The table lists the density and degree of spin polarisation near the Fermi level of 14 crystals of space group Cmmm, calculated with PBEsol in VASP.

```json
[
  {"crystal": "TaMnGa2", "density (g/cm³)": 10.7, "degree of spin polarisation (%)": 9},
  {"crystal": "AlGaFe4B4", "density (g/cm³)": 6.7, "degree of spin polarisation (%)": 11},
  {"crystal": "MnFe2Ni5", "density (g/cm³)": 8.8, "degree of spin polarisation (%)": 16},
  {"crystal": "MnNi5", "density (g/cm³)": 9.0, "degree of spin polarisation (%)": 20},
  {"crystal": "NbFeSe2O2", "density (g/cm³)": 6.0, "degree of spin polarisation (%)": 25},
  {"crystal": "Fe2GeO", "density (g/cm³)": 7.2, "degree of spin polarisation (%)": 37},
  {"crystal": "Fe3Co4Pt", "density (g/cm³)": 10.8, "degree of spin polarisation (%)": 46},
  {"crystal": "ZrHfCo4Ni4", "density (g/cm³)": 9.6, "degree of spin polarisation (%)": 51},
  {"crystal": "GdCoNi4", "density (g/cm³)": 9.5, "degree of spin polarisation (%)": 53},
  {"crystal": "Fe2Ni2PdPt3", "density (g/cm³)": 14.6, "degree of spin polarisation (%)": 54},
  {"crystal": "Co2NiPt3", "density (g/cm³)": 16.3, "degree of spin polarisation (%)": 54},
  {"crystal": "BaCr3O4", "density (g/cm³)": 4.9, "degree of spin polarisation (%)": 59},
  {"crystal": "Mn3Co2Ni", "density (g/cm³)": 8.3, "degree of spin polarisation (%)": 61},
  {"crystal": "NbVO4", "density (g/cm³)": 5.3, "degree of spin polarisation (%)": 83}
]
```

Knowing the density of a crystal in this table does not allow a useful estimate of its degree of spin polarisation near the Fermi level. The 3 crystals that contain platinum have a mean density of 13.9 g/cm³. For the others the mean is 7.8 g/cm³.